For 13 crystals of space group Fm-3m, the maximum atomic spin moment, band gap on the k-point mesh and formation energy were calculated with PBE+U. The calculations were performed with VASP, and the results are collected in the table. Gaps under 0.1 eV are given as zero.

| crystal | max. spin moment of an atom (μB) | gap on the k-point mesh (eV) | formation energy (eV/atom) |
|---|---|---|---|
| RbGd3F10 | 6.84 | 6.82 | −4.24 |
| Rb3GdF6 | 6.83 | 5.47 | −3.51 |
| K2NaCrF6 | 2.90 | 4.23 | −3.14 |
| Na2LiCrF6 | 2.90 | 4.21 | −3.07 |
| K2LiNiF6 | 2.32 | 2.34 | −2.70 |
| Eu2ZrHfO6 | 6.74 | 2.13 | −3.70 |
| Ba2VNiO6 | 1.75 | 0.00 | −2.44 |
| Gd6Ga8Rh7Sn8 | 6.95 | 0.00 | −0.59 |
| Ba2MnReO6 | 4.56 | 0.00 | −2.66 |
| Ba2VMnO6 | 4.04 | 0.00 | −2.69 |
| Eu6Ag23P | 6.74 | 0.00 | −0.24 |
| CaMn6O8 | 4.27 | 0.00 | −1.99 |
| Ba2CrSeO6 | 3.18 | 0.00 | −2.24 |

The formation energies and band gaps on the k-point mesh in the table are broadly anticorrelated: crystals with a higher formation energy mostly show a smaller band gap on the k-point mesh. This trend is not followed by K2NaCrF6 and Eu2ZrHfO6. For K2NaCrF6, the formation energy is −3.14 eV/atom and the band gap on the k-point mesh is 4.23 eV, while for Eu2ZrHfO6 they are −3.70 eV/atom and 2.13 eV. Thus the formation energy of K2NaCrF6 is higher, but its band gap on the k-point mesh is larger. A mean formation energy of −3.33 eV/atom is obtained for the 5 crystals that contain fluorine, compared with −2.07 eV/atom for the rest.